# Computed elastic constant C44, formation energy, elastic constant C11 and maximum zone-centre phonon frequency without LO shift of crystals that contain sulfur

For 12 crystals that contain sulfur I ran SevenNet-0 calculations in SevenNet. The table gives the resulting elastic constant C44, formation energy, elastic constant C11 and maximum zone-centre phonon frequency without LO shift.

| crystal | C44 (GPa) | formation energy (eV/atom) | C11 (GPa) | max. phonon at Γ, no LO shift (cm⁻¹) |
|---|---|---|---|---|
| Sc2SeSO (P6_3mc) | 28.8 | -2.3180 | 147.7 | 372 |
| Li2CdSnS4 (I-42m) | 19.2 | -0.8659 | 49.9 | 319 |
| Cu7HgTe2S6 (P3m1) | 9.7 | -0.1218 | 79.7 | 330 |
| AuBS2 (P3m1) | 1.4 | 0.0830 | 47.6 | 680 |
| Mg6ZnS7 (R-3m) | 29.4 | -1.2853 | 123.3 | 318 |
| Mn3TeS2 (P3m1) | 14.3 | -0.3559 | 78.7 | 290 |
| Zn3Se2S (I-4m2) | 34.3 | -0.7448 | 102.1 | 263 |
| NaInS (P4/mmm) | 3.7 | -0.5058 | 30.6 | 171 |
| Zr2SN (R-3m) | 54.2 | -1.5762 | 238.6 | 371 |
| V4FeS8 (F-43m) | 34.3 | -0.8460 | 117.3 | 365 |
| MgHg5Se3S3 (P3m1) | 9.3 | -0.3644 | 60.7 | 303 |
| Rb2ZnSeSO6 (R-3m) | 11.3 | -1.4435 | 74.0 | 906 |

A higher elastic constant C11 tends to go with a higher elastic constant C44, though not in every case. One exception: Cu7HgTe2S6 has a higher elastic constant C11 than Li2CdSnS4, 79.7 GPa against 49.9 GPa, but its elastic constant C44 is lower, 9.7 GPa against 19.2 GPa. Of all entries, Zr2SN has the highest elastic constant C11 (238.6 GPa) and NaInS the lowest (30.6 GPa).